Below are the density of states near the Fermi level and work function for 9 films with (110) faces. All values come from PBEsol calculations that I ran in VASP.

| crystal | crystal structure | film | DOS within 0.2 eV of the Fermi level (states/eV per atom) | work function (eV) |
|---|---|---|---|---|
| WMoSi4(110) | C2/m | 5.9 Å | 0.6 | 5.00 |
| NiCu2Ag(110) | P4mm | 7.6 Å | 0.6 | 4.71 |
| CoRu2Sn(110) | Heusler | 6.5 Å | 1.7 | 4.67 |
| Mn2NiPd(110) | – | 8 Å, Mn at the surface | 0.6 | 4.62 |
| LiGa2Ir(110) | Heusler | 10.6 Å | 0.4 | 4.39 |
| Al2Cu(110) | Pmmm | 6.5 Å | 0.4 | 4.34 |
| HfTa2C3(110) | I4/mmm | 9.0 Å | 0.2 | 3.43 |
| Ti(110) | fcc | 17.2 Å | 1.6 | 3.38 |
| Sc5NiCu2Ag2(110) | – | 9 Å, Cu at the surface | 1.0 | 3.38 |

Within this table, the work function does not follow the density of states near the Fermi level in either direction.